The table below collects the net spin moment per atom and density of states near the Fermi level of 13 films with (100) faces, all of which were calculated at the r2SCAN level with VASP 6.6.1. Structural relaxation preceded the calculations and was performed with PBEsol.

```
crystal,crystal structure,film,net moment per atom (μB),DOS within 0.2 eV of the Fermi level (states/eV per atom)
FeCo8(100),I4/mmm,11.1 Å,1.92,0.87
FeNi2Pd2Pt(100),C2,6.5 Å,1.00,0.87
Co5Ru(100),C2/m,18.3 Å,1.65,0.78
FeCoPt(100),Imm2,5.3 Å,1.82,0.76
CaMnSn(100),P4/nmm,6.7 Å,1.30,0.67
Co2C(100),Pnnm,10.8 Å,0.35,0.67
Mn2B(100),I4/mcm,7.5 Å,1.51,0.64
CoPdGe(100),P4/nmm,5.4 Å,0.49,0.62
Mn2Ga5(100),P4/mbm,4.3 Å,0.78,0.62
CoCu(100),C2/m,8.1 Å,0.88,0.57
MgMnGe(100),P4/nmm,5.7 Å,1.09,0.54
CoRuSiGe(100),P2_1,9.2 Å,0.10,0.48
VO2(100),P4_2/mnm,11.3 Å,0.33,0.33
```

- A mean density of states near the Fermi level of 0.83 states/eV per atom is found for the 3 crystals that contain iron, whereas the others reach an average of 0.59 states/eV per atom.
- In most of these crystals a larger net spin moment per atom is matched by a higher density of states near the Fermi level, although this holds as a tendency rather than a rule.
- A counterexample is provided by MgMnGe(100), whose net spin moment per atom is larger than that of Co2C(100) (1.09 μB against 0.35 μB) while its density of states near the Fermi level is lower (0.54 states/eV per atom against 0.67 states/eV per atom).
- A further exception is found in Mn2B(100) and FeNi2Pd2Pt(100): Mn2B(100) has the larger net spin moment per atom (1.51 μB against 1.00 μB), yet its density of states near the Fermi level of 0.64 states/eV per atom is lower than the 0.87 states/eV per atom of FeNi2Pd2Pt(100).